Crystals that contain zirconium with their computed density, volume per atom and density of states near the Fermi level

We calculated the density, volume per atom and density of states near the Fermi level for 16 crystals that contain zirconium using PBE in CP2K, and the results are gathered in the table. Keep in mind that the mean atomic mass is simply worked out from the formula and is not an output of the calculations.

```
crystal            density (g/cm³)  volume per atom (Å³)  DOS within 0.2 eV of the Fermi level (states/eV per atom)  mean atomic mass (u)
ZrHf2C2N (P3m1)               10.8                12.434                                                      0.165                  81.0
Zr2AlC (P6_3/mmc)              5.3                17.396                                                      0.324                  55.4
ZrNbSiN (R3m)                  6.3                14.949                                                      0.332                  56.6
ZrHf2TiN4 (Cmmm)              10.2                11.215                                                      0.364                  69.0
ZrTi2MoC4 (P2/m)               6.3                10.835                                                      0.382                  41.4
ZrHfN (Cmmm)                   9.9                15.933                                                      0.467                  94.6
ZrVSi (P4/nmm)                 5.7                16.501                                                      0.499                  56.8
ZrNiPd2Ge4 (Pm)                7.9                17.183                                                      0.500                  81.7
CaZrSi2Sn2 (Imm2)              4.9                24.181                                                      0.505                  70.8
Zr2TiTaSi4 (Pmmm)              6.5                16.663                                                      0.521                  65.5
ZrTiTa2Si4 (Pmm2)              7.9                16.109                                                      0.524                  76.7
MgZr (WC type)                 4.3                22.445                                                      0.624                  57.8
LiZr2InNi (Cmmm)               6.4                18.782                                                      0.856                  72.6
Zr3Pt (P6_3/mmc)               9.4                20.642                                                      1.121                 117.2
Zr2HfGa (Heusler)              8.7                20.522                                                      1.296                 107.7
ZrHfAlNi (F-43m)               8.4                17.648                                                      1.719                  88.8
```

The volume per atom spans a range from 10.835 Å³ for ZrTi2MoC4 up to 24.181 Å³ for CaZrSi2Sn2, which mark the smallest and largest values in the set. There is a general tendency for a larger volume per atom to go with a higher density of states near the Fermi level. Do not expect it to hold for every pair. There are exceptions, CaZrSi2Sn2 among them. Its volume per atom (24.181 Å³) is larger than that of ZrHfAlNi (17.648 Å³), while its density of states near the Fermi level (0.505 states/eV per atom) is lower than that of ZrHfAlNi (1.719 states/eV per atom). Averaged over the 4 crystals that contain nitrogen, the volume per atom is 13.633 Å³, compared with 18.242 Å³ for the rest.

As a rule, PBE overestimates volumes slightly. The densities are therefore slightly lower than measured ones.